For 12 crystals that contain oxygen, we calculated the minimum direct gaps with PW91 in VASP, and the results are collected in the table below. Prior to these calculations, all structures were relaxed with PBE. The mean atomic mass is not a calculated quantity but follows directly from the chemical formula.

| crystal | structure | minimum direct gap (eV) | mean atomic mass (u) |
|---|---|---|---|
| CsAgO | I4/mmm | 1.5 | 86 |
| LaLuO3 | I4/mcm | 3.0 | 72 |
| HfWO5 | I4mm | 1.6 | 63 |
| Li2Ta2PbO7 | I4/mmm | 2.8 | 58 |
| MgHf2O5 | Cmcm | 4.9 | 58 |
| LuScO3 | C2/m | 3.9 | 54 |
| Zr3HfO8 | Pmm2 | 4.2 | 48 |
| TaVO5 | Pmn2_1 | 1.8 | 45 |
| Sr2TiSnO6 | P4/mmm | 2.3 | 44 |
| Li2Nb2PbO7 | I4/mmm | 2.1 | 43 |
| Sr2ZrTiO6 | I4/m | 2.6 | 41 |
| V2Cd2O7 | C2/m | 2.6 | 40 |

For these crystals, knowing the minimum direct gap gives little indication of the mean atomic mass. Among the crystals listed, the largest minimum direct gap is found for MgHf2O5, at 4.9 eV, while CsAgO has the smallest, at 1.5 eV. Averaged over the 3 crystals that contain hafnium, the minimum direct gap is 3.6 eV. The remaining ones average 2.5 eV.